## Point defects in crystals that contain cerium: calculated change in volume per atom and distance to the site's neighbours

The following table summarizes the change in volume per atom and distance to the site's neighbours of 8 point defects in crystals that contain cerium, as calculated with the unnamed plane-wave code at the PBEsol level.

```
crystal	crystal structure	defect	change in volume (%)	mean distance to neighbours (Å)
CeRu2Si2	I4/mmm	25% Ni	-2.18	2.4100
CeAs	rock salt	6.25% Zr	-1.72	2.8285
CeCu2SiGe	I4mm	25% Ni	-1.45	2.3416
Ce2YO3	P-3m1	Gd-doped, cell of 24 atoms	0.39	2.3887
RbCeSeO	Pmm2	25% As, +1.2% biaxial strain in the (001) plane	0.45	2.8340
Ce2ZrS6	P-3m1	La-doped, cell of 36 atoms	0.68	2.9059
CeMgPd	P-62m	In-doped, cell of 27 atoms	2.33	3.0992
CeCo2Si2	I4/mmm	Ba-doped, cell of 25 atoms	2.96	3.1313
```

The largest distance to the site's neighbours in the table is found for Ba-doped CeCo2Si2 (3.1313 Å), and the smallest for CeCu2SiGe with 25% Ni (2.3416 Å). In most cases, the distance to the site's neighbours is larger where the change in volume per atom is larger. A deviation is observed for CeCu2SiGe with 25% Ni compared with CeRu2Si2 with 25% Ni. Its change in volume per atom is larger (-1.45 % against -2.18 %), but its distance to the site's neighbours (2.3416 Å) is smaller than that of CeRu2Si2 with 25% Ni (2.4100 Å).